### Densities of states near the Fermi level of crystals that contain germanium

Listed are 15 crystals that contain germanium and their densities of states near the Fermi level. The calculations used vdW-DF-cx and were carried out in SIESTA 5.4.2. Before these calculations, the structures had been relaxed with PBE. Unlike the other columns, the mean atomic mass needs no calculation. The formula fixes it.

| crystal | structure | mean atomic mass (u) | DOS within 0.2 eV of the Fermi level (states/eV per atom) |
|---|---|---|---|
| Mn3Co3Ge2 | Amm2 | 60.9 | 1.142 |
| Mn3Ru3Ge2 | Amm2 | 76.7 | 0.950 |
| CoGe | C2/m | 65.8 | 0.585 |
| MgGeSbP | R3m | 62.4 | 0.575 |
| TiMoSi2Ge2 | C2 | 57.5 | 0.456 |
| MgGeBiP | R3m | 84.2 | 0.378 |
| TiSiGe | F222 | 49.5 | 0.369 |
| NiPdSiGe | P2_1/m | 66.5 | 0.360 |
| Ni4Si3Ge | R3 | 49.0 | 0.357 |
| ScTaGe4 | F222 | 86.1 | 0.350 |
| CuAuGe2 | P-3m1 | 101.4 | 0.349 |
| MgGeAsP | R3m | 50.7 | 0.342 |
| Zn2GeSbP | P4mm | 71.2 | 0.321 |
| Ni2SiGe | Pmm2 | 54.5 | 0.321 |
| PdPtSiGe | Pmc2_1 | 100.6 | 0.258 |

The density of states near the Fermi level ranges from 0.258 states/eV per atom for PdPtSiGe to 1.142 states/eV per atom for Mn3Co3Ge2. No clear trend links the mean atomic masses to the densities of states near the Fermi level in these data.